The change in volume per atom and substitution energy shown here for 11 vanadium-doped crystals come from rVV10 calculations run in the unnamed code.

\begin{tabular}{lrrrr}
\hline
crystal & crystal structure & defect & change in volume (\%) & substitution energy (eV) \\
\hline
GeS2 & P4\_2/nmc & V-doped, cell of 24 atoms & 0.5 & -1.167 \\
WMoTe2S2 & P3m1 & V-doped, cell of 24 atoms & -0.5 & -0.611 \\
W4Te3Se5 & Pm & V-doped, cell of 24 atoms & -0.5 & -0.479 \\
SiS2 & CdI2 type & V-doped, cell of 27 atoms & 0.4 & -0.445 \\
Ta2W2TeS7 & P3m1 & V-doped, cell of 48 atoms & 0.0 & -0.436 \\
MoS2 & R3m & V-doped, cell of 36 atoms & -1.0 & -0.090 \\
W3MoS8 & P-6m2 & V-doped, cell of 48 atoms & -0.5 & -0.032 \\
TaWO4 & P-6m2 & V-doped, cell of 24 atoms & -1.8 & -0.030 \\
MoTe2 & P6\_3/mmc & V-doped, cell of 24 atoms & -0.5 & 0.055 \\
WMoO6 & Pm & V-doped, cell of 32 atoms & -0.6 & 1.578 \\
TiS2 & CdI2 type & V-doped, cell of 27 atoms & -0.8 & 1.627 \\
\hline
\end{tabular}

Crystals with a higher substitution energy mostly have a smaller change in volume per atom. Not every pair follows this. For V-doped MoTe2, the substitution energy is higher than for V-doped MoS2 (0.055 eV against -0.090 eV), but the change in volume per atom is larger (-0.5 % against -1.0 %). Another such case involves V-doped Ta2W2TeS7 and V-doped WMoTe2S2. Although the substitution energy of V-doped Ta2W2TeS7 (-0.436 eV) is higher than that of V-doped WMoTe2S2 (-0.611 eV), the change in volume per atom of V-doped Ta2W2TeS7 is larger, at 0.0 % compared with -0.5 %. The highest substitution energy in the table belongs to V-doped TiS2 (1.627 eV), the lowest to V-doped GeS2 (-1.167 eV).

For the defect energies, the defects are neutral and the reference for exchanged atoms is the pure elements.